Computed values of maximum atomic spin moment, distance to the site's neighbours, maximum gap near the Fermi level and change in volume per atom for point defects in crystals that contain indium

Calculations with r2SCAN in the unnamed code yield the maximum atomic spin moment, distance to the site's neighbours, maximum gap near the Fermi level and change in volume per atom of 10 point defects in crystals that contain indium, which the table collects.

| crystal | crystal structure | defect | max. spin moment of an atom (μB) | mean distance to neighbours (Å) | max. gap near the Fermi level (eV) | change in volume (%) |
|---|---|---|---|---|---|---|
| In2Si2O7 | C2/m | C-doped, cell of 44 atoms | 0.957 | 1.8013 | 1.6 | 1.18 |
| Sc2GaInO6 | R3 | Zn-doped, cell of 40 atoms | 0.119 | 2.0889 | 3.6 | 0.63 |
| In2O3 | R-3c | 25% Li | 0.409 | 2.2058 | 2.4 | -2.99 |
| InP | wurtzite | Ta-doped, cell of 36 atoms | 0.957 | 2.4567 | 0.7 | -0.38 |
| InSb | zinc blende | Nb-doped, cell of 32 atoms | 1.444 | 2.7650 | 0.2 | -0.56 |
| MgIn4HgS8 | F-43m | Au-doped, cell of 56 atoms | 0.193 | 2.4731 | 1.1 | -0.54 |
| Mg2InSbN4 | Pmn2_1 | Na-doped, cell of 64 atoms | 0.580 | 2.2998 | 1.1 | 0.93 |
| InN | wurtzite | Mn-doped, cell of 36 atoms | 3.432 | 1.9979 | 0.3 | -1.39 |
| TaInO4 | P2/c | 12.5% Zn | 0.123 | 2.1145 | 4.2 | -0.74 |
| YScInN3 | I4mm | Si-doped, cell of 30 atoms | 0.275 | 2.6070 | 0.3 | 6.54 |

The maximum gap near the Fermi level ranges from 0.2 eV for Nb-doped InSb to 4.2 eV for TaInO4 with 12.5% Zn. In most cases, where the maximum gap near the Fermi level is larger, the maximum atomic spin moment is smaller. Compare C-doped In2Si2O7 and Si-doped YScInN3: the first has the larger maximum gap near the Fermi level, 1.6 eV against 0.3 eV, but its maximum atomic spin moment is larger, 0.957 μB against 0.275 μB.